## Values of change in volume per atom, maximum atomic spin moment and maximum gap near the Fermi level across sodium-doped crystals

Calculations with r2SCAN in the unnamed code give the change in volume per atom, maximum atomic spin moment and maximum gap near the Fermi level of 11 sodium-doped crystals, collected in the table.

| crystal | crystal structure | defect | change in volume (%) | max. spin moment of an atom (μB) | max. gap near the Fermi level (eV) |
|---|---|---|---|---|---|
| SrTiO3 | I4/mcm | Na-doped, cell of 40 atoms | 3.0 | 0.3 | 2.3 |
| Si3N4 | P31c | Na-doped, cell of 56 atoms | 2.5 | 0.5 | 4.3 |
| AlN | wurtzite | Na-doped, cell of 48 atoms | 1.9 | 0.5 | 3.8 |
| ZrO2 | P2_1/c | Na-doped, cell of 24 atoms | 1.8 | 0.8 | 3.2 |
| MgGeO3 | R-3 | Na-doped, cell of 40 atoms | 1.6 | 0.1 | 4.7 |
| Ta2O5 | Cmmm | Na-doped, cell of 28 atoms | 1.4 | 0.7 | 1.5 |
| MgSe | wurtzite | Na-doped, cell of 36 atoms | 1.4 | 0.2 | 3.2 |
| Mg2InSbN4 | Pmn2_1 | Na-doped, cell of 64 atoms | 0.9 | 0.6 | 1.1 |
| BiFeO3 | R3c | Na-doped, cell of 40 atoms | 0.6 | 3.9 | 0.7 |
| CsCaH3 | R-3m | Na-doped, −1% biaxial strain in the (111) plane, cell of 35 atoms | 0.4 | 0.1 | 3.4 |
| SrHfO3 | I4/mcm | Na-doped, cell of 30 atoms | -0.1 | 0.1 | 4.7 |

In most cases, the maximum atomic spin moment is smaller where the maximum gap near the Fermi level is larger. Compared with Na-doped MgSe, Na-doped Si3N4 has a larger maximum gap near the Fermi level, 4.3 eV against 3.2 eV, and nevertheless a larger maximum atomic spin moment, 0.5 μB against 0.2 μB.